For 9 crystals that contain lanthanum, we calculated the formation energy and volume per atom with SevenNet-0 as implemented in SevenNet. The calculations do not provide the mean atomic mass. It is obtained from the formula of each crystal.

\begin{tabular}{lrrr}
\hline
crystal & mean atomic mass (u) & formation energy (eV/atom) & volume per atom (Å³) \\
\hline
LaAs (P6\_3/mmc) & 106.9 & -1.3318 & 36.233 \\
LaZnNiSi (Cmmm) & 72.8 & -0.5982 & 19.177 \\
LaFe2P2 (I4/mmm) & 62.5 & -1.0361 & 15.890 \\
LaFe2Si2 (I4/mmm) & 61.4 & -0.6625 & 16.294 \\
SrLa2Sn3O9 (P-3m1) & 57.7 & -2.1607 & 15.223 \\
LaTa2AlO8 (C2) & 54.6 & -2.9860 & 13.693 \\
RbLaZr2O6 (Amm2) & 50.3 & -3.1557 & 14.930 \\
LaYSc2O6 (P-6m2) & 41.4 & -3.5357 & 14.585 \\
Ca2LaNbO6 (Pmm2) & 40.8 & -2.8819 & 17.825 \\
\hline
\end{tabular}

In most cases, the crystals with the larger volume per atom also have the higher formation energy. A departure from this pattern appears for LaAs and LaFe2Si2. The volume per atom is larger for LaAs (36.233 Å³) than for LaFe2Si2 (16.294 Å³), yet the formation energy is lower for LaAs (-1.3318 eV/atom) than for LaFe2Si2 (-0.6625 eV/atom).

Across the table, the volume per atom spans from 13.693 Å³ for LaTa2AlO8 up to 36.233 Å³ for LaAs. Averaged over the 5 crystals that contain oxygen, the volume per atom is 15.251 Å³, against 21.898 Å³ for the rest.